The density and mean nearest-neighbour distance shown here for 14 crystals that contain vanadium come from PET-MAD-S 1.6 calculations run in UPET 0.3.1. The mean atomic mass is taken from the formula rather than from the calculations.

| crystal | structure | density (g/cm³) | mean atomic mass (u) | mean nearest-neighbour distance (Å) |
|---|---|---|---|---|
| MgVPO6 | Cm | 3.2 | 22 | 1.65 |
| VB2 | P6/mmm | 5.2 | 24 | 1.91 |
| Sc2VN3 | P-3m1 | 5.0 | 30 | 2.15 |
| Ti2VMoSi8 | C222 | 4.9 | 39 | 2.50 |
| K2TaVO6 | P4/mmm | 5.7 | 41 | 2.08 |
| VS | Pnma | 5.0 | 42 | 2.31 |
| VMoN2 | P6_3/mmc | 7.8 | 44 | 2.11 |
| V2Cl | C222 | 5.1 | 46 | 2.39 |
| V2GaC | R-3m | 6.4 | 46 | 2.19 |
| Ti2VWS8 | Cmm2 | 4.4 | 49 | 2.34 |
| NbVP2 | Imm2 | 5.8 | 51 | 2.44 |
| VWSi3Ge | Cm | 8.1 | 65 | 2.57 |
| ZrHf2VSi4 | Pmm2 | 7.6 | 76 | 2.60 |
| VW | Fd-3m | 13.2 | 117 | 2.68 |

In most cases, the crystals with a larger mean nearest-neighbour distance also show a higher mean atomic mass. Compare Ti2VMoSi8 with V2GaC. Although the mean nearest-neighbour distance of Ti2VMoSi8 is larger (2.50 Å against 2.19 Å), its mean atomic mass is lower, at 39 u against 46 u. Among these, VW has the largest mean nearest-neighbour distance (2.68 Å) and MgVPO6 has the smallest mean nearest-neighbour distance (1.65 Å).